### Crystals of space group R-3m that contain antimony: calculated formation energy, lattice parameter a and density

The formation energy, lattice parameter a and density of 7 crystals of space group R-3m that contain antimony were calculated with SevenNet-0+D3(BJ) in SevenNet 0.13.0, and the results are collected in the following table.

| crystal | formation energy (eV/atom) | a (Å) | density (g/cm³) |
|---|---|---|---|
| KNa4AuSb2 | -0.4726 | 5.22 | 4.307 |
| KNa4LiSb2 | -0.4339 | 5.31 | 2.771 |
| KNa4AgSb2 | -0.4021 | 5.26 | 3.644 |
| KNa4CuSb2 | -0.3616 | 5.24 | 3.462 |
| Sb2Se3 | -0.3060 | 4.03 | 6.060 |
| BiSbTeSe2 | -0.2890 | 4.18 | 7.069 |
| Sb2Te3 | -0.1490 | 4.25 | 6.636 |

The density and the lattice parameter a tend to move in opposite directions: where the density is higher, the lattice parameter a is usually smaller. A case that runs against it is KNa4AgSb2, whose density of 3.644 g/cm³ exceeds the 3.462 g/cm³ of KNa4CuSb2, while its lattice parameter a of 5.26 Å is larger than the value for KNa4CuSb2, 5.24 Å. The lattice parameter a is largest for KNa4LiSb2, at 5.31 Å, and smallest for Sb2Se3, at 4.03 Å.

These results say nothing about whether each crystal can be made in practice, and a few of them exist so far only on paper.